Below are calculated density and minimum direct gap for 12 crystals that contain bromine. The calculations used r2SCAN+D3(BJ) and ran in VASP. No calculation went into the mean atomic mass. The formula determines it.

```
crystal,structure,mean atomic mass (u),density (g/cm³),minimum direct gap (eV)
WAsBr,P6_3mc,112.9,9.01,1.169
BiBr,C2/m,144.4,6.85,0.971
HgBr2,Cmc2_1,120.1,6.19,2.687
BiBr3,P6_322,112.2,5.55,2.556
TeBr,C2/m,103.8,5.19,1.184
ZnBr2,R-3m,75.1,5.00,3.837
GePbBr6,P312,94.9,4.53,1.572
HBr,P6_3/mmc,40.5,3.85,1.443
BrF3,Cmc2_1,34.2,3.77,2.940
SiBr3,C2/m,66.9,3.31,4.579
H6C6Br3N,P2_1/m,20.7,2.51,3.741
K2SrH2Br2,P4/mmm,46.8,2.45,3.409
```

Crystals with a higher density mostly have a higher mean atomic mass as well. The rule is not strict, though. HBr and SiBr3 go against the trend. The density is 3.85 g/cm³ for HBr and 3.31 g/cm³ for SiBr3. But the mean atomic mass is 40.5 u for HBr and 66.9 u for SiBr3, so it is lower for HBr. SiBr3 has the heavier atoms, but it is still less dense than HBr. Density is the mean atomic mass over the volume per atom. The volume per atom of SiBr3 is 33.5 Å³, and that of HBr is 17.4 Å³. The larger volume decides the matter.